**Maximum atomic spin moments of crystals that contain molybdenum**

This table collects calculated maximum atomic spin moments for 9 crystals that contain molybdenum, obtained with r2SCAN in the unnamed code. Structure relaxation had been done separately with PBE. The mean atomic mass is given by the composition and needs no calculation.

| crystal | mean atomic mass (u) | max. spin moment of an atom (μB) |
|---|---|---|
| CoMo (R-3m) | 77.4 | 1.7 |
| ZrHfMo2O8 (P2/m) | 49.1 | 1.3 |
| HfV2MoO8 (P2) | 42.0 | 1.3 |
| TiMoN2 (P-3m1) | 43.0 | 0.4 |
| CrW4MoN6 (P1) | 80.6 | 2.4 |
| NbCo8Mo3 (P-4m2) | 71.0 | 1.9 |
| Co3Mo (P6_3/mmc) | 68.2 | 0.8 |
| Co2Mo (cubic Laves) | 71.3 | 1.9 |
| Ta2VMoO8 (Cm) | 53.1 | 1.6 |

Most crystals with a larger maximum atomic spin moment also show a higher mean atomic mass. Compared with Co3Mo, ZrHfMo2O8 goes against the tendency. Its maximum atomic spin moment is larger (1.3 μB against 0.8 μB), but its mean atomic mass is lower (49.1 u against 68.2 u). CrW4MoN6 has the largest maximum atomic spin moment in the set, 2.4 μB, while TiMoN2 has the smallest maximum atomic spin moment, 0.4 μB.

The calculations say nothing about whether each crystal can actually be made. Several of them are hypothetical.